The table lists Debye temperature, bulk modulus and density for 9 crystals that contain hafnium. All values were calculated with MACE-MPA-0 in MACE 0.3.16.

| crystal | elastic Debye temperature (K) | bulk modulus (GPa) | density (g/cm³) |
|---|---|---|---|
| HfTi2MoO8 (C2/m) | 557.69 | 209.35 | 5.93 |
| ZrHf2TiN4 (C2/m) | 537.99 | 261.39 | 10.07 |
| HfTa2NbV2C4 (Pc) | 468.07 | 252.04 | 10.58 |
| HfNbO4 (Cmmm) | 455.74 | 210.05 | 7.39 |
| Hf3WO8 (C2/m) | 416.96 | 206.27 | 9.24 |
| ZrHf2NbO8 (C222) | 356.21 | 147.77 | 6.52 |
| HfTaSi (Ima2) | 352.43 | 188.54 | 12.35 |
| ScHf5FeSb2 (Amm2) | 246.45 | 107.07 | 11.01 |
| Hf4AlGaPt2 (Pmmm) | 238.07 | 140.05 | 13.63 |

A higher density mostly goes with a lower Debye temperature. ZrHf2TiN4 and ZrHf2NbO8 break the trend. The density is higher for ZrHf2TiN4 (10.07 g/cm³) than for ZrHf2NbO8 (6.52 g/cm³). The Debye temperature is higher for ZrHf2TiN4 (537.99 K) than for ZrHf2NbO8 (356.21 K). HfTa2NbV2C4 and Hf3WO8 form a further exception. HfTa2NbV2C4 has the higher density (10.58 g/cm³, with 9.24 g/cm³ for Hf3WO8). Its Debye temperature is nevertheless higher (468.07 K, with 416.96 K for Hf3WO8). Of the crystals in the table, 4 contain oxygen. Mean density of this group: 7.27 g/cm³. Mean density of the others: 11.53 g/cm³. Hf4AlGaPt2 has the highest density in the table, 13.63 g/cm³. The lowest density belongs to HfTi2MoO8, with 5.93 g/cm³. These calculations do not show whether all of these crystals can be made. Some exist only on paper.